Table of minimum direct gap, effective hole mass, formation energy and mean nearest-neighbour distance for crystals of four elements

Calculations with PBEsol, carried out in VASP, yielded the minimum direct gap, effective hole mass, formation energy and mean nearest-neighbour distance of the 8 crystals of four elements shown in the table.

| crystal | structure | minimum direct gap (eV) | hole mass (mₑ) | formation energy (eV/atom) | mean nearest-neighbour distance (Å) |
|---|---|---|---|---|---|
| Cs2Ge2Br3Cl3 | P-4m2 | 0.444 | 0.045 | -1.32 | 2.8733 |
| Al2GaIn2Sb5 | Imm2 | 0.314 | 0.059 | -0.09 | 2.6909 |
| Mg3HgSeS3 | Pm | 1.311 | 0.416 | -1.07 | 2.4747 |
| Zn3Pb3SeS5 | P3m1 | 1.244 | 0.588 | -0.50 | 2.4875 |
| K2YAuCl6 | Fm-3m | 2.615 | 0.744 | -1.67 | 2.8230 |
| NaMgHBr2 | P2/m | 3.820 | 1.132 | -1.14 | 2.4671 |
| LiV2BiO7 | C2 | 2.430 | 1.344 | -2.19 | 1.7879 |
| GaCuSi2O6 | C2/c | 2.195 | 4.913 | -2.20 | 1.6651 |

In most cases, the effective hole mass is smaller where the mean nearest-neighbour distance is larger. An exception is formed by K2YAuCl6 and Mg3HgSeS3: K2YAuCl6 has the larger mean nearest-neighbour distance (2.8230 Å against 2.4747 Å), yet its effective hole mass is larger (0.744 mₑ against 0.416 mₑ). The mean nearest-neighbour distance ranges from 1.6651 Å for GaCuSi2O6 to 2.8733 Å for Cs2Ge2Br3Cl3.